Elastic constant C12, elastic constant C11 and mean nearest-neighbour distance computed for crystals of space group F-43m

The elastic constant C12, elastic constant C11 and mean nearest-neighbour distance given below for 9 crystals of space group F-43m come from calculations with PBEsol in SIESTA.

```
crystal   C12 (GPa)  C11 (GPa)  mean nearest-neighbour distance (Å)
KMg2Ga         20.2         33                                3.218
KAl2Ga         28.9         54                                3.029
NiCuAgBi      112.4        114                                2.783
Li2AlAg        51.4         81                                2.702
InNiCuAg      142.3        143                                2.680
AlNiCuAg      153.2        157                                2.571
TiAlFeCo      130.0        399                                2.489
TlAgGeF6       31.3         64                                2.039
Zn4TeO7       125.0        154                                1.924
```

The largest mean nearest-neighbour distance in the table belongs to KMg2Ga, at 3.218 Å, while Zn4TeO7 has the smallest, at 1.924 Å. On the whole, crystals with a larger mean nearest-neighbour distance tend to have a lower elastic constant C11, although the trend is not without exceptions. A counterexample is InNiCuAg, whose mean nearest-neighbour distance (2.680 Å) is larger than that of TlAgGeF6 (2.039 Å) but whose elastic constant C11 (143 GPa) is higher than the value for TlAgGeF6 (64 GPa).